**Crystals that contain hafnium: formation energy, minimum direct gap and effective electron mass**

The workflow computed formation energy, minimum direct gap and effective electron mass for 15 crystals that contain hafnium. It used r2SCAN as the method and VASP 6.6.1 as the program. The results are collected in the following table. Unlike the other values, the mean atomic mass requires no calculation. The formula determines it.

```
crystal,structure,formation energy (eV/atom),mean atomic mass (u),minimum direct gap (eV),electron mass (mₑ)
ZrHfTiO6,P3m1,-3.545,45.95,2.42,2.1
Hf4Ti2SiGeO16,P-4m2,-3.358,48.60,4.29,1.8
Hf3Ti3N4O6,Cm,-2.853,51.94,2.43,1.1
ZrHfO4,P-4m2,-3.827,55.62,4.93,0.9
Hf2GeO6,Immm,-2.875,58.40,1.64,0.6
Ca3HfGeO7,I4mm,-3.052,40.28,4.06,0.5
HfGeSn2P4,Cm,-0.100,76.55,0.90,0.5
Hf4SiGeSn2O16,P-4m2,-2.895,54.50,3.97,0.5
Hf3SnO8,P-4m2,-3.338,65.18,3.30,0.5
HfAg2PbO4,P-6m2,-1.390,83.18,0.75,0.5
HfSnO4,R-3m,-2.725,60.20,3.41,0.4
Mg4HfSnO8,C2/m,-2.943,37.32,3.87,0.4
HfPbO3,Amm2,-2.855,86.74,3.33,0.3
HfGeO4,Pmmn,-2.619,52.52,1.77,0.3
Hf4TeSe2S5,Cm,-1.635,96.65,0.33,0.3
```

As a rule, the formation energy is lower in crystals whose minimum direct gap is larger. Compare Hf4SiGeSn2O16 with ZrHfTiO6. The minimum direct gap is 3.97 eV for Hf4SiGeSn2O16 and 2.42 eV for ZrHfTiO6, so it is larger for Hf4SiGeSn2O16. The formation energy is -2.895 eV/atom for Hf4SiGeSn2O16 and -3.545 eV/atom for ZrHfTiO6, which is higher for Hf4SiGeSn2O16. The minimum direct gap ranges from 0.33 eV for Hf4TeSe2S5 to 4.93 eV for ZrHfO4.